This entry gives mean nearest-neighbour distances for 18 crystals of two elements. The values come from PBEsol calculations in Quantum ESPRESSO. Mean atomic mass comes from the formula alone, not from the calculations.

| crystal | structure | mean atomic mass (u) | mean nearest-neighbour distance (Å) |
|---|---|---|---|
| PdS2 | Pa-3 | 56.8 | 2.19 |
| Rb2S3 | Cmc2_1 | 53.4 | 2.55 |
| Mn5C2 | C2/c | 42.7 | 1.95 |
| RhGe | P2_13 | 87.8 | 2.46 |
| BiF3 | Fm-3m | 66.5 | 2.47 |
| Nb2C | P-31m | 65.9 | 2.17 |
| PdSe | rock salt | 92.7 | 2.60 |
| Fe3Ge | Fm-3m | 60.0 | 2.44 |
| MoGe | P2_13 | 84.3 | 2.48 |
| Ti3S4 | P6_3/m | 38.8 | 2.40 |
| PdPt3 | P4/mmm | 172.9 | 2.76 |
| LiLa | CsCl type | 72.9 | 3.30 |
| CuSi | CsCl type | 45.8 | 2.57 |
| In2O3 | C2/m | 55.5 | 2.08 |
| HgSe | zinc blende | 139.8 | 2.65 |
| Ag3Sb | P-6m2 | 111.3 | 2.89 |
| Mn3Co5 | Im-3m | 57.4 | 2.43 |
| GeO2 | P4_12_12 | 34.9 | 1.75 |

Mean atomic mass and mean nearest-neighbour distance tend to rise together. Where the mean atomic mass is higher, the mean nearest-neighbour distance is mostly larger. Compare Nb2C with CuSi. Nb2C has the higher mean atomic mass (65.9 u against 45.8 u), but its mean nearest-neighbour distance is smaller (2.17 Å against 2.57 Å). Fe3Ge and Rb2S3 also break the trend. Fe3Ge has the higher mean atomic mass (60.0 u against 53.4 u), but its mean nearest-neighbour distance of 2.44 Å is smaller than the 2.55 Å of Rb2S3.